On the mean nearest-neighbour distance and band gap of films with (11-20) faces that contain oxygen

We consider here 14 films with (11-20) faces that contain oxygen, whose mean nearest-neighbour distance and band gap were computed with PBEsol in VASP and are listed in the table that follows.

| crystal | crystal structure | film | mean nearest-neighbour distance (Å) | band gap (eV) |
|---|---|---|---|---|
| YZnPO(11-20) | R-3m | 5.8 Å | 2.26 | 1.2 |
| Ag2O(11-20) | CdI2 type | 4.6 Å | 2.24 | 0.0 |
| SrCaO2(11-20) | P-6m2 | 3.4 Å | 2.23 | 0.7 |
| SrCeO3(11-20) | P3m1 | 5.7 Å | 2.21 | 1.9 |
| CdO(11-20) | wurtzite | 5.4 Å | 2.13 | 0.9 |
| NaMoO2(11-20) | R-3m | 4.2 Å | 2.11 | 0.0 |
| MgZnO2(11-20) | R-3m | 9.0 Å | 2.04 | 1.1 |
| MgFeO2(11-20) | R-3m | 7.4 Å | 2.02 | 0.0 |
| LiMoO2(11-20) | R-3m | 6.9 Å | 2.01 | 0.0 |
| LaGaO3(11-20) | R-3c | 5.5 Å | 2.00 | 3.0 |
| GaAgO2(11-20) | R-3m | 7.5 Å | 1.95 | 0.7 |
| CoPtO2(11-20) | R-3m | 8.4 Å | 1.89 | 0.0 |
| LiVO2(11-20) | R-3m | 5.5 Å | 1.89 | 0.0 |
| Al2O3(11-20) | R-3c | 9.6 Å | 1.83 | 3.3 |

Knowing the band gap of a crystal in this set would tell one little about its mean nearest-neighbour distance. The extremes of mean nearest-neighbour distance are found in YZnPO(11-20) (2.26 Å) and Al2O3(11-20) (1.83 Å).